Below are LDA values of Poisson's ratio, Debye temperature and density for 14 crystals of space group Pm-3m, obtained with Quantum ESPRESSO.

| crystal | Poisson's ratio | elastic Debye temperature (K) | density (g/cm³) |
|---|---|---|---|
| La4SbAs3 | 0.2621 | 268.99 | 6.4 |
| Ti3CdC | 0.2290 | 579.25 | 6.2 |
| La4Sb3As | 0.2690 | 242.35 | 6.5 |
| Hf4CN3 | 0.2344 | 544.56 | 14.1 |
| YPb3S4 | 0.3537 | 206.32 | 7.3 |
| La4AsP3 | 0.2573 | 318.09 | 5.6 |
| Y4AsP3 | 0.2261 | 421.41 | 5.0 |
| BaSr3O4 | 0.2625 | 404.13 | 5.5 |
| Pb4SeS3 | 0.2758 | 228.69 | 8.2 |
| SrPb3S4 | 0.2778 | 248.88 | 6.9 |
| BaPb3Se4 | 0.2888 | 200.49 | 7.6 |
| Mg3ZnO4 | 0.2299 | 805.52 | 4.6 |
| La4PTe3 | 0.2976 | 238.81 | 6.6 |
| Ca4Se3O | 0.2262 | 388.99 | 3.9 |

- Among these crystals, YPb3S4 shows the highest Poisson's ratio and Y4AsP3 the lowest, with 0.3537 and 0.2261.
- Crystals with a higher Poisson's ratio mostly have a lower Debye temperature.
- Counter to this, the Debye temperature of Hf4CN3 (544.56 K) is higher than that of Ca4Se3O (388.99 K), although Hf4CN3 has the higher Poisson's ratio (0.2344 against 0.2262).
- Hf4CN3 and Mg3ZnO4 match closely in Poisson's ratio, at 0.2344 and 0.2299, yet their Debye temperatures are 544.56 K and 805.52 K.
- Averaged over the 4 crystals that contain lead, the Poisson's ratio is 0.2990. The remaining crystals average 0.2494.